# Computed shear modulus, transverse speed of sound and isotopically pure lattice thermal conductivity at 300 K, crystals of space group P-4m2 that contain nitrogen

We calculate the shear modulus, transverse speed of sound and isotopically pure lattice thermal conductivity at 300 K of 6 crystals of space group P-4m2 that contain nitrogen with PET-OMat-S, using UPET 0.3.1, and collect the results in the table below.

```
crystal	shear modulus (GPa)	transverse speed of sound (km/s)	lattice thermal conductivity at 300 K, single isotopes (W/(m K))
ScAl5N6	95	5.4	102.9
ScGa5N6	81	3.9	80.1
ScAlGa2N4	77	4.1	62.5
ScAlN2	62	4.4	87.6
ScInN2	46	3.0	56.3
YGaN2	35	2.6	23.0
```

The table places ScAl5N6 at one end of the transverse speed of sound range, with 5.4 km/s, and YGaN2 at the other, with 2.6 km/s. As a rule, where the isotopically pure lattice thermal conductivity at 300 K is higher, the transverse speed of sound is higher too. One departure is seen for ScGa5N6, whose isotopically pure lattice thermal conductivity at 300 K of 80.1 W/(m K) is higher than the 62.5 W/(m K) of ScAlGa2N4, while its transverse speed of sound of 3.9 km/s is lower than the 4.1 km/s of ScAlGa2N4. Averaging the transverse speed of sound gives 4.6 km/s over the 3 crystals that contain aluminium and 3.2 km/s over the others.